**Point defects in crystals that contain carbon: change in volume per atom and distance to the site's neighbours**

Here you will find 12 point defects in crystals that contain carbon with their change in volume per atom and distance to the site's neighbours, each value calculated using PBE as implemented in VASP.

```
crystal      crystal structure                                              defect  change in volume (%)  mean distance to neighbours (Å)
Ta3Mo3Si2C4              P-3m1                                             16.7% V                -0.811                           2.0872
Si3SnC4                  P-43m                           N-doped, cell of 32 atoms                -0.453                           2.0079
Nb2C                 CdI2 type                          Ta-doped, cell of 27 atoms                -0.060                           2.1948
Ti2CN                     Imm2                                             12.5% O                 0.085                           2.2324
MgCO3                     R-3c                                               25% B                 0.883                           1.3745
Ti5Nb2C3N4                 R3m                                               25% O                 0.942                           2.2524
TiTaSi2C4                 P3m1                                            12.5% Al                 0.943                           2.0304
HfSiC2                     R3m  3.85% P, +2.25% biaxial strain in the (0001) plane                 1.239                           2.3943
HfNb3C4                   R-3m                           Y-doped, cell of 32 atoms                 1.318                           2.3771
ScTaC2                    R-3m                          Si-doped, cell of 28 atoms                 3.638                           2.4604
Hf2Ti3C2N3              I4/mmm                                               25% P                 5.903                           2.3434
LaB4C2                    Amm2                           S-doped, cell of 28 atoms                13.409                           2.5834
```

Looking down the table, you will see that a larger change in volume per atom mostly comes with a larger distance to the site's neighbours, although not in every case. Ta3Mo3Si2C4 with 16.7% V runs against this trend. Its distance to the site's neighbours is larger than that of MgCO3 with 25% B (2.0872 Å against 1.3745 Å), yet its change in volume per atom is smaller (-0.811 % against 0.883 %).